# Point defects in crystals that contain mercury: change in volume per atom, distance to the site's neighbours and substitution energy

For 10 point defects in crystals that contain mercury, the change in volume per atom, distance to the site's neighbours and substitution energy were calculated with PBEsol in the unnamed code, and the results are collected in the table.

| crystal | crystal structure | defect | change in volume (%) | mean distance to neighbours (Å) | substitution energy (eV) |
|---|---|---|---|---|---|
| Zn3HgS4 | P-4m2 | Sb-doped, +1.2% biaxial strain in the (001) plane, cell of 32 atoms | 1.992 | 2.6812 | 2.01 |
| Ag2HgSnSe2S2 | C2 | As-doped, cell of 32 atoms | 0.455 | 2.5405 | 1.07 |
| ZnHgS2 | P3m1 | P-doped, cell of 36 atoms | -0.093 | 2.3872 | 1.46 |
| CuAgHgSnS4 | I-4 | In-doped, cell of 32 atoms | -0.169 | 2.4729 | -0.10 |
| Cd7HgTe2Se6 | Amm2 | As-doped, cell of 32 atoms | -0.238 | 2.5695 | 1.91 |
| HgSe | R3m | As-doped, −1.2% biaxial strain in the (111) plane, cell of 32 atoms | -0.246 | 2.5404 | 1.02 |
| MgCd2Hg2Te5 | I-4m2 | Sb-doped, cell of 30 atoms | -0.307 | 2.7263 | 0.99 |
| InHgAsSe | R3m | Cd-doped, cell of 28 atoms | -0.337 | 2.6101 | 0.82 |
| MgIn4HgS8 | F-43m | Zn-doped, cell of 56 atoms | -1.025 | 2.3685 | -1.03 |
| Cu2HgSiTe4 | I-42m | Se-doped, cell of 32 atoms | -1.238 | 2.4798 | -0.29 |

The largest change in volume per atom in the table belongs to Sb-doped Zn3HgS4 (1.992 %), the smallest to Se-doped Cu2HgSiTe4 (-1.238 %). The substitution energy generally follows the change in volume per atom. A larger change in volume per atom usually comes with a higher substitution energy, though not in every case. As-doped Ag2HgSnSe2S2 and As-doped Cd7HgTe2Se6 go against this tendency. The change in volume per atom of As-doped Ag2HgSnSe2S2 is larger (0.455 % against -0.238 %), while its substitution energy is lower: 1.07 eV against 1.91 eV. The defects are neutral, and their energies are for atoms exchanged with the pure elements.